Crystals of two elements: density of states near the Fermi level and product of resistivity and mean free path

Calculations with PW91 in FLEUR gave the density of states near the Fermi level and product of resistivity and mean free path shown here. The table contains 17 crystals of two elements. A prior relaxation with PBEsol provided the structures for these calculations.

| crystal | structure | DOS within 0.2 eV of the Fermi level (states/eV per atom) | resistivity × mean free path (×10⁻¹⁶ Ω m²) |
|---|---|---|---|
| AlRu | CsCl type | 0.79 | 5.6 |
| IrRu | P4/mmm | 0.89 | 3.9 |
| YZn | CsCl type | 1.14 | 10.2 |
| TiRu | CsCl type | 0.27 | 14.2 |
| AlNi | CsCl type | 0.41 | 7.2 |
| TiMo | CsCl type | 1.68 | 3.7 |
| YAu | CsCl type | 0.60 | 11.9 |
| TiOs | CsCl type | 0.22 | 17.9 |
| LaH2 | fluorite | 0.32 | 16.8 |
| NiRu | P4/mmm | 1.34 | 4.4 |
| LuH2 | fluorite | 0.19 | 13.7 |
| VH2 | fluorite | 0.46 | 7.0 |
| WMo | CsCl type | 0.53 | 6.8 |
| TiN | rock salt | 0.41 | 6.0 |
| HfN | rock salt | 0.30 | 6.5 |
| AlCo | CsCl type | 0.41 | 17.2 |
| ReW | CsCl type | 0.87 | 4.8 |

The density of states near the Fermi level mostly falls as the product of resistivity and mean free path rises. Crystals with a larger product of resistivity and mean free path usually show a lower density of states near the Fermi level. Against the trend, the density of states near the Fermi level of YZn is higher than that of TiN, at 1.14 states/eV per atom against 0.41 states/eV per atom. This holds although the product of resistivity and mean free path of YZn is larger, at 10.2 ×10⁻¹⁶ Ω m² against 6.0 ×10⁻¹⁶ Ω m². Among these crystals, the product of resistivity and mean free path is largest for TiOs (17.9 ×10⁻¹⁶ Ω m²). It is smallest for TiMo (3.7 ×10⁻¹⁶ Ω m²).